Calculated values of minimum direct gap, ionisation energy and electron affinity are given below for 11 films that contain chlorine. All were obtained with LDA in VASP 6.6.1. Structures relaxed previously with r2SCAN were used for these calculations.

| crystal | crystal structure | film | minimum direct gap (eV) | ionisation energy (eV) | electron affinity (eV) |
|---|---|---|---|---|---|
| YClO(100) | P4/nmm | 3.9 Å | 5.0 | 7.521 | 2.67 |
| Rb2PdCl6(111) | Fm-3m | 22.8 Å | 1.2 | 6.845 | 5.68 |
| Rb2TeCl6(111) | Fm-3m | 12.2 Å | 2.7 | 6.352 | 3.83 |
| RbK2Cl3(010) | Immm | 12.7 Å | 4.7 | 6.338 | 1.67 |
| RbCl(001) | rock salt | 16.7 Å | 4.5 | 6.236 | 1.73 |
| LiAgCl2(10-10) | R-3m | 8.6 Å | 1.8 | 6.129 | 4.33 |
| AgCl(001) | – | 11 Å, Ag at the surface | 2.0 | 5.856 | 4.99 |
| KCl(110) | CsCl type | 13.2 Å | 4.2 | 5.785 | 1.63 |
| CsAgCl2(001) | Cmcm | 5.5 Å | 2.7 | 5.736 | 3.03 |
| CuAgCl2(001) | – | 11 Å, Cu at the surface | 0.8 | 5.606 | 5.27 |
| NaAgCl2(001) | – | 11 Å, Na at the surface | 3.0 | 5.011 | 3.44 |

The minimum direct gap is largest for YClO(100), with 5.0 eV, and smallest for CuAgCl2(001), with 0.8 eV. Crystals with a larger minimum direct gap tend to have a smaller electron affinity, though not without exceptions. An exception is seen for YClO(100) and KCl(110): YClO(100) has the larger minimum direct gap of the two (5.0 eV against 4.2 eV), yet its electron affinity is larger (2.67 eV against 1.63 eV).